Computed change in volume per atom and distance to the site's neighbours, platinum-doped crystals

Here we list 12 platinum-doped crystals together with their change in volume per atom and distance to the site's neighbours. The values are results of MACE-MPA-0 calculations that we run in MACE.

| crystal | crystal structure | defect | change in volume (%) | mean distance to neighbours (Å) |
|---|---|---|---|---|
| Al4RhRu3 | Im-3m | Pt-doped, cell of 32 atoms | 0.1 | 2.65 |
| GaN | wurtzite | Pt-doped, cell of 36 atoms | 1.0 | 2.09 |
| Pd | fcc | Pt-doped, cell of 27 atoms | −0.1 | 2.80 |
| Lu2AgIrBi2 | R3m | Pt-doped, cell of 24 atoms | −1.3 | 2.88 |
| Al2CuRu | Cmme | Pt-doped, cell of 32 atoms | 0.9 | 2.72 |
| Zn2C | rutile | Pt-doped, cell of 24 atoms | −0.3 | 2.13 |
| Fe3Ni20B6 | Fm-3m | Pt-doped, cell of 29 atoms | 2.0 | 2.20 |
| TiAl4Cu | I-4m2 | Pt-doped, cell of 24 atoms | 0.4 | 2.78 |
| ZnTe | zinc blende | Pt-doped, cell of 32 atoms | −0.1 | 2.66 |
| MnCuAs | Pnma | Pt-doped, cell of 24 atoms | 1.1 | 2.81 |
| Cu2ZnSnS4 | I-42m | Pt-doped, cell of 32 atoms | −0.3 | 2.38 |
| Li3N | P6/mmm | Pt-doped, +1% biaxial strain in the (0001) plane, cell of 32 atoms | 0.3 | 2.00 |

At the top of the range for distance to the site's neighbours stands Pt-doped Lu2AgIrBi2 with 2.88 Å. At the bottom stands Pt-doped Li3N with 2.00 Å. Across the table, change in volume per atom and distance to the site's neighbours vary without a clear pattern between them.